The table lists the work function, surface energy and density of states near the Fermi level of 9 films with (001) faces, calculated with PBEsol in SIESTA.

<table>
<tr><th>crystal</th><th>crystal structure</th><th>film</th><th>work function (eV)</th><th>surface energy (J/m²)</th><th>DOS within 0.2 eV of the Fermi level (states/eV per atom)</th></tr>
<tr><td>PdSe2(001)</td><td>Pa-3</td><td>15.8 Å</td><td>4.89</td><td>0.452</td><td>0.566</td></tr>
<tr><td>NiAs2(001)</td><td>Pnnm</td><td>8.9 Å</td><td>4.73</td><td>1.361</td><td>0.503</td></tr>
<tr><td>Ga4Ni3(001)</td><td>C2/m</td><td>4.6 Å</td><td>4.32</td><td>1.504</td><td>0.570</td></tr>
<tr><td>VO2(001)</td><td>P4_2/mnm</td><td>4.2 Å</td><td>4.63</td><td>1.759</td><td>0.356</td></tr>
<tr><td>HfN(001)</td><td>rock salt</td><td>13.5 Å</td><td>2.07</td><td>1.799</td><td>0.264</td></tr>
<tr><td>HfMoSi(001)</td><td>Pnma</td><td>12.2 Å</td><td>4.05</td><td>2.767</td><td>0.532</td></tr>
<tr><td>ZrTiSiGe(001)</td><td>P2_1/m</td><td>13.6 Å</td><td>2.35</td><td>2.777</td><td>0.671</td></tr>
<tr><td>WMo2(001)</td><td>Fmmm</td><td>19.9 Å</td><td>4.30</td><td>3.297</td><td>0.710</td></tr>
<tr><td>Ti2Mo5(001)</td><td>C2/m</td><td>13.9 Å</td><td>3.58</td><td>3.527</td><td>0.980</td></tr>
</table>

A larger work function is, for most entries, accompanied by a lower surface energy. One exception concerns WMo2(001) and HfN(001). The work function is larger for WMo2(001) (4.30 eV) than for HfN(001) (2.07 eV), whereas the surface energy is higher for WMo2(001) (3.297 J/m²) than for HfN(001) (1.799 J/m²).